Survey of crystals of space group Amm2: mean nearest-neighbour distance and formation energy

For 17 crystals of space group Amm2, the mean nearest-neighbour distance and formation energy were calculated with MACE-MPA-0, using MACE 0.3.16. The table collects the results. The column of mean atomic masses is derived from the formulas rather than computed.

| crystal | mean nearest-neighbour distance (Å) | formation energy (eV/atom) | mean atomic mass (u) |
|---|---|---|---|
| KZr2AlO6 | 1.985 | -2.92 | 34.5 |
| BaSiO3 | 1.875 | -2.81 | 42.7 |
| KNbO3 | 2.092 | -2.60 | 36.0 |
| MgCd2PbO4 | 2.153 | -1.46 | 65.0 |
| Zr3VCN3 | 2.207 | -1.34 | 47.3 |
| Ta3Nb2N5 | 2.218 | -1.09 | 79.9 |
| BeSiCO | 1.749 | -1.01 | 16.3 |
| PdPt3Si2 | 2.446 | -0.67 | 124.6 |
| YbBiSb | 3.224 | -0.60 | 167.9 |
| Sr3Ca3Hg4 | 3.306 | -0.46 | 118.5 |
| AlGa3AsN3 | 2.008 | -0.35 | 44.1 |
| NbWSi2Ge2 | 2.664 | -0.26 | 79.7 |
| NiIrGe | 2.380 | -0.16 | 107.8 |
| Fe3NiPdPt | 2.616 | -0.11 | 88.0 |
| WMo | 2.737 | 0.00 | 139.9 |
| Ni5AgAu7Sn3 | 2.682 | 0.03 | 133.5 |
| Zn2Be | 2.505 | 0.15 | 46.6 |

In general, the mean nearest-neighbour distance is larger where the mean atomic mass is higher, though not in every case. Compare Ta3Nb2N5 with Zn2Be: a higher mean atomic mass for Ta3Nb2N5 (79.9 u against 46.6 u) comes with a smaller mean nearest-neighbour distance (2.218 Å against 2.505 Å). The largest mean nearest-neighbour distance belongs to Sr3Ca3Hg4 (3.306 Å), the smallest mean nearest-neighbour distance to BeSiCO (1.749 Å).